Crystals that contain titanium: phonon-limited resistivity at 300 K, basal-plane product of resistivity and mean free path, c-axis Drude plasma energy and electron–phonon coupling constant from calculation

All values of phonon-limited resistivity at 300 K, basal-plane product of resistivity and mean free path, c-axis Drude plasma energy and electron–phonon coupling constant in this table come from PBEsol calculations performed with the unnamed code on 9 crystals that contain titanium.

\begin{tabular}{lrrrrr}
\hline
crystal & structure & resistivity from phonons at 300 K (μΩ cm) & basal-plane product of resistivity and mean free path (×10⁻¹⁶ Ω m²) & c-axis Drude plasma energy (eV) & electron–phonon coupling λ \\
\hline
Ti3CN2 & P-3m1 & 14.9 & 7.82 & 6.68 & 0.55 \\
TiN & P6\_3/mmc & 17.4 & 9.50 & 6.34 & 0.70 \\
TiN & NiAs type & 18.5 & 14.79 & 5.73 & 0.37 \\
Ti2N & rutile & 20.9 & 18.77 & 5.07 & 0.32 \\
Ti3MoGe2 & P-3m1 & 66.9 & 15.18 & 4.16 & 0.72 \\
Ti3MoSi2 & P-3m1 & 62.6 & 14.41 & 3.94 & 0.64 \\
Ti3Cu2Mo & P-3m1 & 40.2 & 10.09 & 3.82 & 0.50 \\
TiVN & P4/nmm & 15.0 & 9.37 & 3.74 & 0.29 \\
TiVAs & P4/nmm & 43.4 & 17.47 & 2.14 & 0.60 \\
\hline
\end{tabular}

Crystals with a higher phonon-limited resistivity at 300 K tend to have a larger basal-plane product of resistivity and mean free path as well. Compared with Ti2N, Ti3MoSi2 has a higher phonon-limited resistivity at 300 K (62.6 μΩ cm vs. 20.9 μΩ cm) and still a smaller basal-plane product of resistivity and mean free path (14.41 ×10⁻¹⁶ Ω m² vs. 18.77 ×10⁻¹⁶ Ω m²), contrary to the trend. A further counterexample is given by Ti3Cu2Mo relative to TiN (NiAs type). Here the higher phonon-limited resistivity at 300 K belongs to Ti3Cu2Mo (40.2 μΩ cm vs. 18.5 μΩ cm), and yet Ti3Cu2Mo has a smaller basal-plane product of resistivity and mean free path, 10.09 ×10⁻¹⁶ Ω m² as opposed to 14.79 ×10⁻¹⁶ Ω m². The smallest basal-plane product of resistivity and mean free path is found for Ti3CN2 (7.82 ×10⁻¹⁶ Ω m²), the largest basal-plane product of resistivity and mean free path for Ti2N (18.77 ×10⁻¹⁶ Ω m²).